## Table of mean nearest-neighbour distance, minimum direct gap and density for crystals that contain aluminium

The mean nearest-neighbour distance, minimum direct gap and density in this table rest on calculations with PBE+D3(BJ) in CP2K and cover 10 crystals that contain aluminium.

| crystal | mean nearest-neighbour distance (Å) | minimum direct gap (eV) | density (g/cm³) |
|---|---|---|---|
| BaAlBO3F2 (P-62c) | 1.7423 | 6.34 | 4.4 |
| AlCuO2 (R-3m) | 1.8914 | 2.47 | 5.1 |
| GaAl3N4 (P-4m2) | 1.9009 | 3.41 | 4.0 |
| Al2BAs3 (P3m1) | 2.2647 | 0.43 | 4.1 |
| AlCuCl4 (P2/m) | 2.3522 | 1.80 | 3.1 |
| AlGa2P3 (I-4m2) | 2.3619 | 1.81 | 3.5 |
| Al4AsP3 (P-43m) | 2.3783 | 1.35 | 2.7 |
| Al5SbAs4 (I-4m2) | 2.4857 | 1.23 | 3.8 |
| Al4Te2SeS (P3m1) | 2.5160 | 1.16 | 3.7 |
| Al2Ga2InSb5 (Imm2) | 2.6866 | 0.31 | 5.0 |

The table shows a tendency for the minimum direct gap to be smaller when the mean nearest-neighbour distance is larger. Al4AsP3 runs against this trend. Its mean nearest-neighbour distance is larger than that of Al2BAs3 (2.3783 Å against 2.2647 Å), yet its minimum direct gap is larger (1.35 eV against 0.43 eV). At 6.34 eV, the minimum direct gap of BaAlBO3F2 is the largest in the table. The smallest minimum direct gap belongs to Al2Ga2InSb5, with 0.31 eV.